## Calculated density, formation energy, band gap and volume per atom for crystals of 5 elements

The table lists density, formation energy, band gap and volume per atom for 7 crystals of 5 elements, calculated with PBEsol in VASP 6.6.1.

```
crystal        structure  density (g/cm³)  formation energy (eV/atom)  band gap (eV)  volume per atom (Å³)
KCdCO3F            P-6m2             3.92                      -1.782            1.9                 13.95
Sc2ZrAs2SeS         Pmm2             4.92                      -1.320            0.0                 21.29
La2Sc4GaInN8        Cmmm             5.95                      -1.164            0.0                 13.16
Lu4CoNiPt2Sb4        R3m            11.18                      -1.006            0.0                 20.98
Al2GaIn5Sb2P6       Fmm2             4.62                      -0.225            0.3                 25.34
AlGaInSbAs2           C2             5.06                      -0.219            0.2                 26.43
Na4ZnCdFe2As4      I-42m             4.78                      -0.200            0.0                 19.70
```

As the density rises, the band gap mostly falls. Compared with Na4ZnCdFe2As4, AlGaInSbAs2 has the higher density (5.06 g/cm³ against 4.78 g/cm³), yet its band gap of 0.2 eV is larger than the 0.0 eV of Na4ZnCdFe2As4.

As is usual for PBEsol, the calculated band gaps fall short of measured ones.